The following table reports calculated mean nearest-neighbour distances for 9 crystals that contain germanium. The calculations were made with PET-OMat-S, and UPET 0.3.1 was used throughout. The mean atomic mass given in the table is determined by the composition alone and does not derive from the calculations.

```
crystal     structure  mean nearest-neighbour distance (Å)  mean atomic mass (u)
Si2GeSnO8          P1                                1.679                 31.29
CaLi2GeO4       I-42m                                1.907                 23.82
CdRhGe3          I4mm                                2.626                 86.64
Ti3NbSi3Ge         Pm                                2.599                 49.17
Ge2SnTe3       I4/mmm                                2.982                107.80
Si5GeC2          Cmm2                                2.081                 29.63
Co2SiGe          P2_1                                2.337                 54.65
Ti2SiGe          P2/m                                2.620                 49.11
Li2GePbS4        C2/m                                2.490                 52.74
```

Of the crystals in the table, Ge2SnTe3 has the largest mean nearest-neighbour distance, at 2.982 Å, and Si2GeSnO8 the smallest, at 1.679 Å. As a rule, the mean atomic mass and the mean nearest-neighbour distance rise together in this table, although individual crystals may depart from this. The tendency does not hold for Co2SiGe and Ti2SiGe. With a mean atomic mass of 54.65 u, Co2SiGe lies above Ti2SiGe at 49.11 u, yet the mean nearest-neighbour distance of Co2SiGe is smaller, with 2.337 Å against 2.620 Å.